**Table of band gap, maximum zone-centre phonon frequency without LO shift and minimum optical phonon frequency for crystals that contain sodium**

The data cover 9 crystals that contain sodium. Their band gap, maximum zone-centre phonon frequency without LO shift and minimum optical phonon frequency were computed in SIESTA at the RPBE level.

```
crystal,structure,band gap (eV),"max. phonon at Γ, no LO shift (cm⁻¹)",min. optical phonon at Γ (cm⁻¹)
NaYO2,I4_1/amd,4.2,397,-80
NaLuO2,I4_1/amd,3.8,415,-65
KNaTa2O6,P4/mmm,2.1,829,-89
Na2TaNbO6,P4/mmm,1.5,842,-188
Na2O,Pn-3m,0.7,399,15
NaAuHg,P-6m2,0.0,166,18
NaLiHg,P-6m2,0.0,282,-35
Ba6NaLiN2,P-6m2,0.0,380,21
KNaTa2S6,P4/mmm,0.0,412,-64
```

The minimum optical phonon frequency and the maximum zone-centre phonon frequency without LO shift tend to move in opposite directions. Where the minimum optical phonon frequency is higher, the maximum zone-centre phonon frequency without LO shift is mostly lower. KNaTa2S6 and NaYO2 go against this tendency. KNaTa2S6 has the higher minimum optical phonon frequency of the two (-64 cm⁻¹ against -80 cm⁻¹). Yet its maximum zone-centre phonon frequency without LO shift is higher (412 cm⁻¹ against 397 cm⁻¹). A mean minimum optical phonon frequency of -114 cm⁻¹ holds for the 3 crystals that contain tantalum. The remaining crystals give a mean of -21 cm⁻¹. Ba6NaLiN2 has the highest minimum optical phonon frequency, with 21 cm⁻¹. Na2TaNbO6 has the lowest, with -188 cm⁻¹. Negative entries in the phonon table denote imaginary frequencies. An imaginary frequency shows that the structure is not stable in this form. These calculations do not tell whether each crystal can be made. A few of them have only been described on paper.